This table holds calculated maximum shift of a host atom and outward shift of the neighbours for 17 point defects in crystals that contain arsenic. The calculations used PBEsol and were run in VASP.

```
crystal	crystal structure	defect	max. shift of a host atom (Å)	mean outward shift of neighbours (Å)
SrCaAsI	Pmm2	Sr vacancy, cell of 31 atoms	2.03	-0.923
AlInSbAs	P3m1	In vacancy (next to 4 Sb), cell of 35 atoms	0.66	-0.585
Al2SbAs	R3m	Al vacancy (next to 1 As and 3 Sb), cell of 27 atoms	0.44	-0.375
Ga3AsP2	Cm	Ga vacancy (site 4 of 6), cell of 35 atoms	0.32	-0.238
Al3Ga3As4P2	P3m1	P vacancy (next to 1 Al and 3 Ga), cell of 35 atoms	0.50	-0.214
BaRu2As2	I4/mmm	Ru-on-As antisite, cell of 25 atoms	0.31	-0.190
AlAs	zinc blende	Al vacancy, cell of 31 atoms	0.17	-0.171
Al6AsP5	P3m1	Al vacancy (site 3 of 6), cell of 47 atoms	0.20	-0.167
GaIn4As2P3	R3m	Ga-on-In antisite (site 1 of 4), cell of 30 atoms	0.14	-0.140
GaIn3As3P	Pmm2	P-on-In antisite (next to 4 As), cell of 32 atoms	0.19	-0.117
NaZnAs	P4/nmm	Zn vacancy, cell of 23 atoms	0.13	-0.011
AlGa3As2P2	R3m	P-on-Ga antisite (next to 3 As and 1 P), cell of 32 atoms	0.10	0.006
TaAs2	C2/m	As vacancy (5-fold site), cell of 35 atoms	0.12	0.033
AlGa2As2P	I-4m2	P-on-Ga antisite, cell of 30 atoms	0.14	0.041
InBAsP	P3m1	As-on-P antisite, cell of 36 atoms	0.08	0.081
Al3InAs3N	Cm	In-on-As antisite (site 1 of 2), cell of 32 atoms	0.20	0.111
LiMnAs	P4/nmm	As-on-Mn antisite, cell of 24 atoms	0.21	0.210
```

- The Sr vacancy in SrCaAsI and the As-on-P antisite in InBAsP mark the two ends of the maximum shift of a host atom range. The value is 2.03 Å for the Sr vacancy in SrCaAsI and 0.08 Å for the As-on-P antisite in InBAsP.
- In most cases, the crystal with the larger outward shift of the neighbours has the smaller maximum shift of a host atom.
- The tendency does not hold for the As-on-Mn antisite in LiMnAs and the Zn vacancy in NaZnAs. Here the As-on-Mn antisite in LiMnAs has the larger outward shift of the neighbours, 0.210 Å against −0.011 Å, but a larger maximum shift of a host atom, 0.21 Å against 0.13 Å.